The table below lists the mean nearest-neighbour distance, maximum atomic spin moment and degree of spin polarisation near the Fermi level of 8 crystals of four elements, as calculated with PBEsol in VASP 6.6.1.

```
crystal      structure  mean nearest-neighbour distance (Å)  max. spin moment of an atom (μB)  degree of spin polarisation (%)
InCoNi2Bi         P3m1                               2.4672                              1.43                            64.33
Co3NiCu3Hg       P-6m2                               2.4786                              1.53                            57.58
Co2Pt2GePb       P-6m2                               2.5225                              1.44                            52.21
MnFe2Ni2Pt3       Pmm2                               2.5716                              3.24                            42.66
MnNiRuGe         F-43m                               2.5366                              3.29                            33.14
CoNi2Ir3Si3      I-4m2                               2.3601                              0.78                            27.25
Ti2VMn4W          R-3m                               2.4933                              0.17                            16.11
TiCr2MoN4         Pmm2                               2.0541                              0.12                             4.70
```

On the whole, a larger maximum atomic spin moment is accompanied by a larger mean nearest-neighbour distance, though some exceptions occur. Exceptions do occur. For InCoNi2Bi, a maximum atomic spin moment of 1.43 μB is found together with a mean nearest-neighbour distance of 2.4672 Å, and for Ti2VMn4W, a maximum atomic spin moment of 0.17 μB together with a mean nearest-neighbour distance of 2.4933 Å. Thus InCoNi2Bi has the larger maximum atomic spin moment, but its mean nearest-neighbour distance is smaller. Of the crystals listed, MnFe2Ni2Pt3 has the largest mean nearest-neighbour distance (2.5716 Å), while TiCr2MoN4 has the smallest mean nearest-neighbour distance (2.0541 Å).